Computed band gap and electron affinity of films with (110) faces

This table holds 15 films with (110) faces. Its columns give the band gap and electron affinity. All values came from HSE06@PBE calculations in GPAW. The crystal structures had been relaxed with PBEsol before these calculations.

| crystal | crystal structure | film | band gap (eV) | electron affinity (eV) |
|---|---|---|---|---|
| Na4H3F(110) | P4/mmm | 7.1 Å | 4.30 | 0.722 |
| Pb5Te2Se3(110) | C2/m | 8.3 Å | 1.44 | 3.556 |
| PbS(110) | rock salt | 4.2 Å | 2.43 | 2.889 |
| BeO(110) | P4_2/mnm | 4.9 Å | 6.81 | 1.802 |
| BeTe(110) | – | 12 Å, Te at the surface | 2.35 | 3.245 |
| SiGe(110) | zinc blende | 5.9 Å, H-capped | 2.16 | 2.885 |
| Si2N2O(110) | Cmc2_1 | 18.8 Å | 5.29 | 2.420 |
| SnPbSe2(110) | – | 9 Å, Sn at the surface | 1.35 | 3.841 |
| MgZnO2(110) | – | 8 Å, Zn at the surface | 2.98 | 2.892 |
| BP(110) | zinc blende | 8.0 Å | 1.37 | 4.749 |
| GeSnTeSe(110) | P4mm | 11.8 Å | 0.84 | 3.561 |
| MgO(110) | rock salt | 6.0 Å | 3.60 | 2.449 |
| BN(110) | – | 8 Å, B at the surface | 3.91 | 3.595 |
| Ge2N2O(110) | Cmc2_1 | 19.7 Å | 3.46 | 4.095 |
| CdSe(110) | zinc blende | 12.9 Å | 1.91 | 4.310 |

A larger band gap generally went with a smaller electron affinity. This was a tendency, not a strict rule. The tendency failed for BN(110) and SiGe(110). BN(110) had a larger band gap (3.91 eV against 2.16 eV). But its electron affinity of 3.595 eV was larger than the 2.885 eV of SiGe(110).